The table below lists the ionisation energy and band gap of 11 single layers, calculated with LDA in Quantum ESPRESSO. The underlying structures are those obtained from an earlier relaxation with PBE.

```
crystal,ionisation energy (eV),band gap (eV)
CaSnO2,4.1,1.88
Ge2TeSe,4.6,0.93
GeSe,4.9,1.13
CdSnO2,5.0,1.39
WMoTe4,5.0,1.06
Hf3TeSe5,5.5,0.40
Hf2Se3S,5.9,0.57
GeSnSe4,6.0,0.16
WMoS4,6.1,1.71
GeI2,6.2,2.00
FeCl3,7.3,0.27
```

The band gap and the ionisation energy do not appear to be related in any systematic way for these crystals.